The table below lists Fermi velocity and density of states near the Fermi level for 14 crystals that contain cobalt, calculated with r2SCAN in the unnamed code. Structures were not relaxed at this level but taken from a PBE relaxation. The average atomic mass column is taken from the chemical formula, not computed.

| crystal | structure | mean Fermi velocity (×10⁵ m/s) | mean atomic mass (u) | DOS within 0.2 eV of the Fermi level (states/eV per atom) |
|---|---|---|---|---|
| Al2CoRu | P4/mmm | 4.5 | 53 | 0.479 |
| Al2CoRh | P4/mmm | 4.8 | 54 | 0.269 |
| MnCo3 | Cmmm | 3.7 | 58 | 0.738 |
| CoNiCu | Fmm2 | 3.7 | 60 | 0.832 |
| Co2Cu | I4/mmm | 4.2 | 60 | 0.759 |
| CoCu | WC type | 5.2 | 61 | 0.526 |
| CoCu3 | Fm-3m | 7.6 | 62 | 0.440 |
| CoNiGe2 | Pmm2 | 4.1 | 66 | 0.325 |
| CoNi2Pd | C2/m | 3.0 | 71 | 1.026 |
| Co2CuPd | P4mm | 4.3 | 72 | 0.635 |
| CoPd | C2/m | 3.4 | 83 | 0.873 |
| CoNiSb2 | P4mm | 3.2 | 90 | 0.792 |
| CoPt | P4/mmm | 4.5 | 127 | 0.775 |
| CoPtTe2 | P-3m1 | 4.3 | 127 | 0.708 |

Fermi velocity ranges from 3.0 ×10⁵ m/s for CoNi2Pd to 7.6 ×10⁵ m/s for CoCu3. Sorting by Fermi velocity roughly reverses the order by density of states near the Fermi level, with a higher Fermi velocity usually meaning a lower density of states near the Fermi level. The tendency breaks for CoPt and CoNiGe2. Although the Fermi velocity of CoPt (4.5 ×10⁵ m/s) is higher than that of CoNiGe2 (4.1 ×10⁵ m/s), the density of states near the Fermi level of CoPt (0.775 states/eV per atom) is higher than that of CoNiGe2 (0.325 states/eV per atom). Splitting the table, the 4 crystals that contain nickel average 3.5 ×10⁵ m/s in Fermi velocity, against 4.7 ×10⁵ m/s for all others.